## Calculated values: formation energy and mean nearest-neighbour distance of crystals that contain tungsten

The following 14 crystals that contain tungsten are shown with formation energy and mean nearest-neighbour distance. The calculations used PBEsol and were run in the unnamed plane-wave code.

```
crystal,structure,formation energy (eV/atom),mean nearest-neighbour distance (Å)
AlWO4,Cmmm,-2.516,1.8980
LuWO4,Cmmm,-2.647,1.9881
CrWN2,R3,-0.528,2.0587
NbWC2,Pmm2,-0.206,2.1983
WS3,P6/mmm,-0.080,2.3229
W3Si,P4_2/nbc,-0.093,2.5120
HfW2SnSe8,C2/m,-0.530,2.5620
VWSi3Ge,P4mm,-0.401,2.5680
VW2SiGe5,Cm,-0.161,2.6151
Ti4W5,P-3m1,0.008,2.6255
TaWSi2Ge2,Amm2,-0.297,2.6681
WAs2,P6_222,0.307,2.6971
TaWMo3,Cm,-0.076,2.7050
ZrHfWMo3,R3m,-0.145,2.8089
```

At 0.307 eV/atom, the formation energy of WAs2 is the highest here. The formation energy of LuWO4, −2.647 eV/atom, is the lowest. A larger mean nearest-neighbour distance goes with a higher formation energy in most cases here. TaWSi2Ge2 and WS3 go against this. The mean nearest-neighbour distance of TaWSi2Ge2 is larger, 2.6681 Å against 2.3229 Å. Yet its formation energy is lower, −0.297 eV/atom against −0.080 eV/atom.